### Maximum zone-centre phonon frequency without LO shift, birefringence and volume per atom of crystals of three elements

For 7 crystals of three elements, the table gives the maximum zone-centre phonon frequency without LO shift, birefringence and volume per atom as calculated with PBE in the unnamed code.

```
crystal      structure  max. phonon at Γ, no LO shift (cm⁻¹)  birefringence, extraordinary less ordinary index  volume per atom (Å³)
Rb2ZrCl6         Fm-3m                                312.99                                              0.00                31.843
SrClF           P4/nmm                                295.10                                             -0.02                20.412
TiPtSn    half-Heusler                                205.64                                              0.00                20.156
Rb2SnCl6         Fm-3m                                285.58                                              0.00                31.659
SrPb2F6         I4/mmm                                390.65                                             -0.05                18.623
ScGa2N3         P6_3mc                                691.88                                             -0.02                12.713
NaHF2             R-3m                               1474.78                                              0.08                12.504
```

The highest maximum zone-centre phonon frequency without LO shift belongs to NaHF2 (1474.78 cm⁻¹), the lowest maximum zone-centre phonon frequency without LO shift to TiPtSn (205.64 cm⁻¹). Crystals with a higher maximum zone-centre phonon frequency without LO shift mostly have a smaller volume per atom. Rb2ZrCl6 and TiPtSn run against this tendency. Rb2ZrCl6 has the higher maximum zone-centre phonon frequency without LO shift, 312.99 cm⁻¹ against 205.64 cm⁻¹, but its volume per atom, 31.843 Å³, is larger than the 20.156 Å³ of TiPtSn. For the 3 crystals that contain chlorine, the maximum zone-centre phonon frequency without LO shift averages 297.89 cm⁻¹, compared with 690.74 cm⁻¹ for all others.